Below are the substitution energy and distance to the site's neighbours of 6 point defects in crystals that contain platinum, all computed with PBE+D3(BJ) using VASP.

| crystal | crystal structure | defect | substitution energy (eV) | mean distance to neighbours (Å) |
|---|---|---|---|---|
| Pt3SnSe2S6 | P3m1 | Cl-doped, cell of 36 atoms | 0.6 | 2.5142 |
| Pt3Te2Se4 | P3m1 | As-doped, cell of 36 atoms | 0.1 | 2.5238 |
| TiPtSe4 | P-3m1 | Ta-doped, cell of 24 atoms | 1.1 | 2.6031 |
| Pt2TeSeS2 | P3m1 | Br-doped, cell of 24 atoms | 0.5 | 2.6467 |
| ZrPtS4 | P3m1 | Bi-doped, cell of 24 atoms | 4.9 | 2.7018 |
| PtSeS | P3m1 | Bi-doped, cell of 24 atoms | 1.3 | 2.7771 |

- A higher substitution energy tends to go with a larger distance to the site's neighbours.
- Compare Cl-doped Pt3SnSe2S6 and As-doped Pt3Te2Se4: the substitution energy of Cl-doped Pt3SnSe2S6 is higher (0.6 eV against 0.1 eV), but its distance to the site's neighbours is smaller (2.5142 Å against 2.5238 Å).
- Bi-doped PtSeS has the largest distance to the site's neighbours in the table, 2.7771 Å, and Cl-doped Pt3SnSe2S6 the smallest distance to the site's neighbours, 2.5142 Å.

All defects are neutral. Their energies refer to atoms exchanged with the pure elements.